The table below lists the band gap and surface energy of 18 films with (11-20) faces, calculated with PBEsol in VASP.

| crystal | crystal structure | film | band gap (eV) | surface energy (J/m²) |
|---|---|---|---|---|
| Li2HCl(11-20) | R-3m | 11.6 Å | 3.6 | 0.32 |
| La2LuYO6(11-20) | P3m1 | 7.5 Å | 2.9 | 1.13 |
| SrAs2O6(11-20) | P-31m | 7.4 Å | 2.5 | 0.97 |
| AlTlSeS(11-20) | R3m | 3.7 Å | 1.7 | 0.14 |
| ScGaN2(11-20) | R3m | 8.3 Å | 1.6 | 1.47 |
| Y2AlInN4(11-20) | P3m1 | 3.6 Å | 1.5 | 1.10 |
| GaAlAs2(11-20) | P3m1 | 10.0 Å | 1.3 | 0.67 |
| Al2InAs3(11-20) | P3m1 | 8.2 Å | 1.1 | 0.66 |
| Al2PN(11-20) | R3m | 8.6 Å | 0.6 | 0.53 |
| Bi4Te3(11-20) | R-3m | 4.5 Å | 0.0 | 0.34 |
| CrCdSe2(11-20) | R3m | 8.3 Å | 0.0 | 0.33 |
| MgPb2(11-20) | P-6m2 | 3.5 Å | 0.0 | 0.51 |
| TiW2(11-20) | CdI2 type | 8.9 Å | 0.0 | 2.91 |
| LiCoO2(11-20) | P6_3mc | 7.0 Å | 0.0 | 2.26 |
| InAg2Au(11-20) | P3m1 | 4.5 Å | 0.0 | 0.88 |
| Cu2SnBi(11-20) | P-6m2 | 6.4 Å | 0.0 | 0.82 |
| HfMoN2(11-20) | P-6m2 | 8.8 Å | 0.0 | 2.39 |
| FeNi(11-20) | R-3m | 6.2 Å | 0.0 | 2.63 |

In this table, the surface energy and the band gap show no clear relation to each other. The surface energy is highest for TiW2(11-20), where it reaches 2.91 J/m², and lowest for AlTlSeS(11-20), where it comes to 0.14 J/m².